# Single layers: minimum direct gap, electron affinity and effective electron mass

Please find below the minimum direct gap, electron affinity and effective electron mass of 11 single layers, which I calculated with PBE+D3(BJ) in Quantum ESPRESSO 7.5.

```
crystal     minimum direct gap (eV)  electron affinity (eV)  electron mass (mₑ)
AuI                            1.96                     3.2               1.286
Tl2O                           0.97                     3.8               0.134
Mg4H2O5                        2.61                     1.0               0.867
MgI2                           4.08                     2.7               0.401
ZnCdBr2Cl2                     3.60                     3.7               0.395
InBrO                          2.46                     4.8               0.354
HgPbTe2                        0.54                     4.7               0.067
LaIO                           3.46                     3.1               0.610
CdI2                           2.65                     3.9               0.476
Bi2S2O                         0.96                     4.1               0.135
AuBr                           1.91                     3.5               1.609
```

In the table, InBrO has the largest electron affinity and Mg4H2O5 the smallest electron affinity, with values of 4.8 eV and 1.0 eV respectively. There is a general tendency for the electron affinity to be smaller where the effective electron mass is larger. An exception can be seen in AuBr, whose effective electron mass (1.609 mₑ) is larger than that of MgI2 (0.401 mₑ), while its electron affinity (3.5 eV) is larger than that of MgI2 (2.7 eV).